## Results for films with (11-20) faces: ionisation energy, electron affinity and band gap

Each of the 9 films with (11-20) faces in the table was calculated with PBEsol in VASP 6.6.1, and the columns give the resulting ionisation energy, electron affinity and band gap.

```
crystal            crystal structure                    film  ionisation energy (eV)  electron affinity (eV)  band gap (eV)
GeSn2Te2S(11-20)                P3m1                   6.3 Å                   4.515                     4.2           0.34
CaAl2Si2(11-20)                    –  8 Å, Ca at the surface                   3.913                     3.6           0.34
GdY2N3(11-20)                  P-3m1                   6.9 Å                   2.601                     1.9           0.68
AlGaSbP(11-20)                   R3m                   8.3 Å                   5.030                     4.2           0.85
Cs2O(11-20)                     R-3m                   6.2 Å                   2.407                     1.6           0.85
ZnHg4Se5(11-20)                  R3m                   4.3 Å                   5.427                     4.1           1.31
MgCdTeS(11-20)                   R3m                   8.6 Å                   5.798                     4.0           1.82
Al4GaAs2P3(11-20)                R3m                   3.9 Å                   5.754                     3.8           1.94
GaBiO3(11-20)                    R3c                  11.0 Å                   6.513                     4.1           2.39
```

Crystals with a larger band gap mostly have a higher ionisation energy as well, though not without exception. Against this tendency, Cs2O(11-20) combines a larger band gap than GeSn2Te2S(11-20) (0.85 eV against 0.34 eV) with an ionisation energy that is lower (2.407 eV against 4.515 eV). A mean band gap of 1.73 eV holds for the 3 crystals that contain gallium, and a mean of 0.89 eV for all others.